# Density, bulk modulus and longitudinal speed of sound of crystals of space group R3m

The table holds 11 crystals of space group R3m. It lists their density, bulk modulus and longitudinal speed of sound. UPET was used to compute these with PET-OMat-S. The mean atomic mass is a property of the formula. The calculations do not produce it.

| crystal | mean atomic mass (u) | density (g/cm³) | bulk modulus (GPa) | longitudinal speed of sound (km/s) |
|---|---|---|---|---|
| AlGa4P3N2 | 43 | 4.223 | 96.05 | 6.31 |
| Si3Ge | 39 | 3.082 | 79.69 | 7.11 |
| Al5BiSb4 | 83 | 4.474 | 46.23 | 4.29 |
| MgHgTeSe | 108 | 5.612 | 37.53 | 3.16 |
| Zn5Te2S3 | 68 | 4.729 | 53.45 | 4.30 |
| V2GaC | 46 | 6.350 | 162.44 | 7.10 |
| VCu3SeS3 | 52 | 4.249 | 42.12 | 4.21 |
| CoNiSi2Ge2 | 53 | 6.242 | 137.30 | 5.45 |
| Y2Pt2SiTe | 121 | 8.648 | 87.28 | 3.87 |
| NiSnAs2 | 82 | 5.805 | 65.75 | 3.84 |
| ZnCd4Te4Se | 110 | 5.450 | 36.98 | 3.21 |

The longitudinal speed of sound ranges from 3.16 km/s to 7.11 km/s. The low end is MgHgTeSe. The high end is Si3Ge. The mean atomic mass mostly falls as the longitudinal speed of sound grows. A few crystals may break this pattern. Zn5Te2S3 and VCu3SeS3 go against this tendency. Zn5Te2S3 has the higher longitudinal speed of sound, 4.30 km/s against 4.21 km/s. Yet its mean atomic mass is higher, 68 u against 52 u. Y2Pt2SiTe and MgHgTeSe likewise go against the tendency. The longitudinal speed of sound of Y2Pt2SiTe (3.87 km/s) is higher than that of MgHgTeSe (3.16 km/s). Even so, the mean atomic mass of Y2Pt2SiTe (121 u) is higher than that of MgHgTeSe (108 u). The mean longitudinal speed of sound is 3.63 km/s for the 4 crystals that contain tellurium. It is 5.47 km/s for the others.